Calculated elastic constant C12, transverse speed of sound, longitudinal speed of sound and minimum direct gap of crystals of space group I-42m

This table covers 11 crystals of space group I-42m. Their elastic constant C12, transverse speed of sound, longitudinal speed of sound and minimum direct gap were obtained from calculations with PBEsol in VASP 6.6.1.

| crystal | C12 (GPa) | transverse speed of sound (km/s) | longitudinal speed of sound (km/s) | minimum direct gap (eV) |
|---|---|---|---|---|
| Li3NbO4 | 53 | 3.108 | 5.7 | 5.3 |
| Al2GaBN4 | 167 | 5.902 | 10.1 | 3.0 |
| TiAg4S4 | 54 | 1.598 | 3.8 | 1.7 |
| LiAlCd2Te4 | 27 | 1.628 | 3.2 | 1.5 |
| Cs2HgSnTe4 | 10 | 1.106 | 2.1 | 1.1 |
| GaCd2AgS4 | 59 | 2.006 | 4.4 | 0.9 |
| Rb2HgSnTe4 | 12 | 1.176 | 2.2 | 0.8 |
| GaCu2BS4 | 86 | 3.264 | 6.2 | 0.7 |
| K2HgSnTe4 | 14 | 1.299 | 2.4 | 0.6 |
| GaInAg2S4 | 61 | 1.970 | 4.4 | 0.3 |
| Zn3CdO4 | 124 | 2.295 | 5.4 | 0.2 |

Where the longitudinal speed of sound is higher, the elastic constant C12 is usually higher too. One departure from the trend concerns Li3NbO4 and GaInAg2S4. The longitudinal speed of sound is 5.7 km/s for Li3NbO4 and 4.4 km/s for GaInAg2S4, while the elastic constant C12 is 53 GPa and 61 GPa respectively, so the elastic constant C12 of Li3NbO4 is lower. Replacing one element by the heavier members of its group lowers the elastic constant C12 at every step: K2HgSnTe4 14 GPa, Rb2HgSnTe4 12 GPa, Cs2HgSnTe4 10 GPa.